Listed below are 9 oxygen interstitials and their defect formation energy and maximum shift of a host atom, each computed in the unnamed code with r2SCAN.

\begin{tabular}{lrrrr}
\hline
crystal & crystal structure & defect & defect formation energy (eV) & max. shift of a host atom (Å) \\
\hline
YGa3Pt & I-4m2 & O interstitial, cell of 26 atoms & -2.44 & 0.250 \\
TiZnO3 & R-3 & O interstitial, cell of 41 atoms & 1.92 & 0.618 \\
Ti2MoSi6 & C222 & O interstitial, cell of 37 atoms & -0.42 & 0.344 \\
ZrTiN2 & P4/mmm & O interstitial, cell of 33 atoms & -0.42 & 0.563 \\
Zn3AlInO6 & R3m & O interstitial, cell of 34 atoms & 1.85 & 0.699 \\
SrW4O12 & Im-3m & O interstitial, cell of 35 atoms & 4.56 & 0.038 \\
TiNb3N4 & P-6m2 & O interstitial, cell of 33 atoms & 0.98 & 0.130 \\
Zr4O & R-3 & O interstitial, cell of 31 atoms & 0.36 & 0.045 \\
SiGeSn & P3m1 & O interstitial, cell of 25 atoms & -2.07 & 0.523 \\
\hline
\end{tabular}

The smallest maximum shift of a host atom was calculated for the O interstitial in SrW4O12, 0.038 Å, whereas the O interstitial in Zn3AlInO6 reaches the largest maximum shift of a host atom in the set, 0.699 Å. No tendency linking the defect formation energy to the maximum shift of a host atom could be identified from these data. Only neutral defects are treated, and atoms added or removed are exchanged with the pure elements.